**Calculated volume per atom and transverse speed of sound for crystals that contain lithium**

We ran MACE-MPA-0 calculations in MACE 0.3.16 on 11 crystals that contain lithium, and what you see in the table are the resulting volume per atom and transverse speed of sound.

```
crystal          structure  volume per atom (Å³)  transverse speed of sound (km/s)
LiAgTe        half-Heusler                24.288                             1.548
Li2ZnSnS4           Pmn2_1                21.905                             2.493
Li2ZnSnS4              I-4                21.826                             2.533
Li4I3Br              Pm-3m                26.154                             1.824
Li3AlGa2O6              Cm                10.987                             3.390
LiAl4Ag3O8              C2                13.019                             2.748
BaLi2MgAsPO8            P3                12.030                             3.537
Li2HfN2              P-3m1                 9.993                             4.164
Li2NbCr3O8            R-3m                11.042                             3.247
LiScO2               P-6m2                11.773                             3.830
Li2LaSn            Heusler                21.461                             2.640
```

- Now compare transverse speed of sound with volume per atom: crystals with a higher transverse speed of sound mostly have a smaller volume per atom.
- If you compare BaLi2MgAsPO8 with Li2NbCr3O8, it goes against the trend. BaLi2MgAsPO8 has the higher transverse speed of sound (3.537 km/s against 3.247 km/s), and still its volume per atom (12.030 Å³) is larger than that of Li2NbCr3O8 (11.042 Å³).
- Among these crystals, Li2HfN2 has the highest transverse speed of sound, 4.164 km/s, while LiAgTe has the lowest, 1.548 km/s.
- Averaged over the 5 crystals that contain oxygen, the transverse speed of sound is 3.350 km/s, while the others come to 2.534 km/s.